## Mean nearest-neighbour distance and interlayer binding energy in sheets that contain sulfur, computed values

For 17 sheets that contain sulfur, mean nearest-neighbour distance and interlayer binding energy were computed using PBE+D3(BJ) in VASP, and the results are collected below.

```
crystal                            form  mean nearest-neighbour distance (Å)  binding energy of the two layers (J/m²)
TiSeS               parallel, S over Ti                                2.452                                    0.439
Pt2TeS              parallel, S over Te                                2.469                                    0.575
GaInS2        parallel, S over a hollow                                2.442                                    0.288
HfTeS            turned 180°, Te over S                                2.649                                    0.282
ZnIn2S4          turned 180°, S over Zn                                2.438                                    0.493
HfS2              turned 180°, S over S                                2.539                                    0.263
SnSeS                parallel, S over S                                2.642                                    0.328
MoTeS           turned 180°, Te over Mo                                2.518                                    0.577
WSeS                parallel, Se over W                                2.454                                    0.534
Ga2SeS           turned 180°, Se over S                                2.410                                    0.196
InS                  parallel, S over S                                2.534                                    0.177
Ta2SiS2           turned 180°, S over S                                2.501                                    0.385
Sb2TeSeS        turned 180°, Te over Sb                                2.855                                    0.383
TaS2                 parallel, S over S                                2.468                                    0.382
BiSbS3              parallel, S over Bi                                2.733                                    0.311
GaInSeS   turned 180°, Se over a hollow                                2.512                                    0.290
In2S3            turned 180°, S over In                                2.583                                    0.329
```

Within this set, the mean nearest-neighbour distance cannot be read off from the interlayer binding energy. At 0.577 J/m², the interlayer binding energy of MoTeS is the highest in the set, while InS sits at the bottom with 0.177 J/m².